Screening crystals with the zinc-blende structure by longitudinal speed of sound, Debye temperature and lattice parameter a

This screening covered 10 crystals with the zinc-blende structure. Their longitudinal speed of sound, Debye temperature and lattice parameter a were computed with PET-OMat-S+D3(BJ) in UPET and are collected in the table.

| crystal | longitudinal speed of sound (km/s) | elastic Debye temperature (K) | a (Å) |
|---|---|---|---|
| CsF | 2.3 | 78 | 6.590 |
| CdTe | 3.0 | 133 | 6.525 |
| HgTe | 2.8 | 146 | 6.553 |
| CdS | 4.1 | 216 | 5.863 |
| GaAs | 4.8 | 318 | 5.685 |
| ZnS | 5.4 | 349 | 5.379 |
| InN | 5.4 | 377 | 5.015 |
| GaN | 7.3 | 617 | 4.516 |
| AlN | 10.6 | 942 | 4.371 |
| BN | 15.7 | 1844 | 3.604 |

Of all the crystals in the table, BN has the highest Debye temperature (1844 K) and CsF has the lowest Debye temperature (78 K). Where the Debye temperature is higher, the lattice parameter a is usually smaller. The rule does not hold for every pair. Although HgTe has the higher Debye temperature (146 K, compared with 133 K for CdTe), its lattice parameter a of 6.553 Å is larger than the 6.525 Å of CdTe.